# Table of shear modulus, elastic constant C33, elastic constant C13 and minimum direct gap for crystals that contain sulfur

The table lists the shear modulus, elastic constant C33, elastic constant C13 and minimum direct gap of 10 crystals that contain sulfur, calculated with PBEsol+D3 in SIESTA 5.4.2.

| crystal | structure | shear modulus (GPa) | C33 (GPa) | C13 (GPa) | minimum direct gap (eV) |
|---|---|---|---|---|---|
| Mg3Te2S | I-4m2 | 13 | 48.60 | 43.29 | 2.266 |
| Cd5TeSe2S2 | I-4m2 | 13 | 69.15 | 60.06 | 0.636 |
| CdHgSeS | P3m1 | 14 | 89.57 | 57.31 | 0.189 |
| Li2CdSnS4 | I-42m | 16 | 46.17 | 37.10 | 1.891 |
| ZnCd3SeS3 | R3m | 18 | 115.63 | 60.93 | 1.265 |
| AlAgS2 | I-42d | 18 | 85.87 | 72.00 | 2.090 |
| CdZnS2 | R3m | 23 | 131.45 | 57.29 | 1.525 |
| ZnS | wurtzite | 31 | 170.98 | 65.00 | 2.612 |
| SrCaS2 | P4/mmm | 38 | 137.15 | 18.42 | 2.204 |
| LiInS2 | R-3m | 42 | 88.43 | 28.27 | 1.702 |

Averaged over the 5 crystals that contain cadmium, the shear modulus is 17 GPa, compared with 28 GPa for the rest. Where the shear modulus is higher, the elastic constant C33 is usually higher too. Against this tendency, LiInS2 combines a higher shear modulus than CdZnS2 (42 GPa against 23 GPa) with an elastic constant C33 that is lower (88.43 GPa against 131.45 GPa). A further exception is Li2CdSnS4, which has a higher shear modulus than Cd5TeSe2S2 (16 GPa against 13 GPa) but a lower elastic constant C33 (46.17 GPa against 69.15 GPa).